# Films that contain lithium: band gap, work function, mean nearest-neighbour distance and surface energy

The band gap, work function, mean nearest-neighbour distance and surface energy in this table come from PBE calculations in Quantum ESPRESSO and cover 15 films that contain lithium.

```
crystal         crystal structure    film  band gap (eV)  work function (eV)  mean nearest-neighbour distance (Å)  surface energy (J/m²)
Li2AlPd(110)                F-43m   6.5 Å           0.00                3.63                               2.5527                    1.0
LiInCdNi(110)               F-43m   4.5 Å           0.00                3.77                               2.6509                    0.8
LiNiO2(001)              I4_1/amd   8.3 Å           0.00                4.86                               1.9337                    1.2
LiCoO2(11-20)                R-3m   7.1 Å           0.00                4.37                               1.9175                    2.1
Li5Sn2(0001)                 R-3m  19.8 Å           0.00                3.54                               2.8310                    0.7
LiCd(111)                   Fd-3m   7.8 Å           0.00                2.99                               2.7778                    0.6
LiMgHgPd(110)               F-43m   6.9 Å           0.00                3.92                               2.7459                    0.8
LiFeAs(100)                P4/nmm   3.8 Å           0.00                4.20                               2.4299                    1.0
LiAg(001)                I4_1/amd   4.5 Å           0.00                3.32                               2.8049                    0.7
LiNbO2(11-20)            P6_3/mmc   4.4 Å           0.00                2.96                               1.9403                    2.1
Li2SnPb(110)              Heusler   5.0 Å           0.00                3.30                               2.9473                    0.4
LiBC5(010)                   Amm2   3.8 Å           0.00                5.68                               1.4558                    3.5
Li2NiAuO4(100)              I-4m2   4.3 Å           0.00                5.34                               1.9368                    0.4
BaLi4N2(110)             I4_1/amd   5.5 Å           0.00                2.12                               1.9984                    0.9
LiAg2(0001)                 P-3m1  20.6 Å           0.00                3.98                               2.7617                    0.6
```

On the whole, mean nearest-neighbour distance falls as surface energy rises in this table, with some exceptions. One case against the trend: for LiMgHgPd(110) the surface energy is 0.8 J/m² and the mean nearest-neighbour distance is 2.7459 Å, for Li2NiAuO4(100) the surface energy is 0.4 J/m² and the mean nearest-neighbour distance is 1.9368 Å. The higher surface energy here comes with the larger mean nearest-neighbour distance. Mean nearest-neighbour distance ranges from 1.4558 Å for LiBC5(010) up to 2.9473 Å for Li2SnPb(110).